I used SevenNet with SevenNet-l3i5+D3(BJ) to calculate the maximum zone-centre phonon frequency without LO shift, minimum optical phonon frequency, volume per atom and density of 7 crystals of space group Fm-3m, and the table lists the results.

```
crystal     max. phonon at Γ, no LO shift (cm⁻¹)  min. optical phonon at Γ (cm⁻¹)  volume per atom (Å³)  density (g/cm³)
K3Bi                                         113                             64.7                38.882              3.5
Ba2HfTiSe6                                   280                            −59.4                26.710              6.1
Ba2TiPbO6                                    709                             48.3                14.459              7.2
Ba2SnPbO6                                    671                           −100.7                15.350              7.5
Ba2TaGaO6                                    758                            126.3                13.304              7.8
SrHf2PbO6                                    841                           −159.2                14.064              8.8
HfTiPb2O6                                    826                           −125.8                13.141              9.3
```

A larger volume per atom usually goes with a lower density in this table. The tendency does not hold for Ba2SnPbO6 and Ba2TiPbO6. The volume per atom is 15.350 Å³ for Ba2SnPbO6 and 14.459 Å³ for Ba2TiPbO6, so it is larger for Ba2SnPbO6, whereas the density of Ba2SnPbO6 (7.5 g/cm³) is higher than that of Ba2TiPbO6 (7.2 g/cm³). The mean atomic mass of Ba2SnPbO6 is 70 u, and that of Ba2TiPbO6 is 63 u. This difference in mass explains why Ba2SnPbO6 is denser than Ba2TiPbO6 although each of its atoms occupies more volume. The volume per atom is largest for K3Bi and smallest for HfTiPb2O6, with values of 38.882 Å³ and 13.141 Å³. Averaged over the 4 crystals that contain lead, the volume per atom is 14.253 Å³. For the rest of the table, the mean is 26.299 Å³. I list imaginary phonon frequencies in the table as negative numbers. Wherever one appears, the structure is not stable in this form.